Mean nearest-neighbour distance, work function and surface energy across films that contain carbon

This entry collects the mean nearest-neighbour distance, work function and surface energy of 15 films that contain carbon. All values come from PBE calculations run in Quantum ESPRESSO.

| crystal | crystal structure | film | mean nearest-neighbour distance (Å) | work function (eV) | surface energy (J/m²) |
|---|---|---|---|---|---|
| Ta2VC3(001) | Immm | 9.3 Å | 2.1151 | 3.9 | 3.432 |
| NbC(110) | rock salt | 14.3 Å | 2.1883 | 3.9 | 2.986 |
| Nb2CN(100) | Imm2 | 4.5 Å | 2.1002 | 3.9 | 2.702 |
| TaMoCN(11-20) | P3m1 | 5.9 Å | 2.0734 | 3.8 | 2.407 |
| Hf2CO(10-10) | R-3m | 4.7 Å | 2.1287 | 3.8 | 2.237 |
| ZrSiC2(010) | Pmc2_1 | 12.5 Å | 1.9611 | 3.3 | 1.843 |
| HfC(001) | rock salt | 4.6 Å | 2.2132 | 3.1 | 1.833 |
| MoSiC2(11-20) | R3m | 7.8 Å | 1.8919 | 4.6 | 1.828 |
| HfSiC2(11-20) | P3m1 | 5.0 Å | 1.9488 | 3.6 | 1.760 |
| Zr3CN2(010) | Immm | 4.6 Å | 2.2237 | 2.4 | 1.543 |
| TaNb2C3(010) | Immm | 6.7 Å | 2.1665 | 3.5 | 1.476 |
| ZrHf2CN2(001) | I4/mmm | 20.8 Å | 2.2610 | 2.5 | 1.256 |
| VC(001) | rock salt | 12.5 Å | 2.0202 | 4.2 | 1.195 |
| SiPbC2(11-20) | R3m | 5.1 Å | 1.8683 | 4.7 | 0.858 |
| ZrInCN(110) | P4/mmm | 4.6 Å | 2.1636 | 3.8 | 0.691 |

The mean nearest-neighbour distance and the work function largely move against each other, and a smaller work function is found mostly among the crystals whose mean nearest-neighbour distance is larger. Compare NbC(110) with ZrSiC2(010). The former has the larger mean nearest-neighbour distance, 2.1883 Å against 1.9611 Å, but its work function is larger, 3.9 eV against 3.3 eV.